**Films with (11-20) faces: ionisation energy and band gap**

We calculated the ionisation energy and band gap of 10 films with (11-20) faces with r2SCAN, using VASP 6.6.1. The results are summarized in the table.

```
crystal           crystal structure              film  ionisation energy (eV)  band gap (eV)
ScGaCu2O4(11-20)              P-3m1             7.7 Å                    4.35          1.233
LaY3O6(11-20)                  P3m1             7.4 Å                    4.40          3.284
Si(11-20)                       R-3  16.4 Å, H-capped                    4.48          0.485
GaAlAs2(11-20)                  R3m             8.1 Å                    5.44          1.407
Cd2PI(11-20)                   P3m1             6.5 Å                    5.49          1.794
Al2PN(11-20)                   P3m1             6.9 Å                    5.49          1.989
HgSe(11-20)                wurtzite             8.9 Å                    5.66          1.081
ZnSiN2(11-20)                  P3m1             4.6 Å                    5.68          1.438
CdHgTeSe(11-20)                P3m1             4.6 Å                    5.74          2.067
CdSnO3(11-20)                   R-3            11.0 Å                    7.04          1.595
```

Of all entries, Si(11-20) shows the smallest band gap, 0.485 eV, while LaY3O6(11-20) shows the largest, 3.284 eV. Knowing the ionisation energy of a crystal here says little about its band gap. Compare ScGaCu2O4(11-20) (ionisation energy 4.35 eV, band gap 1.233 eV) with LaY3O6(11-20) (ionisation energy 4.40 eV, band gap 3.284 eV): the first property is nearly equal, the second is not.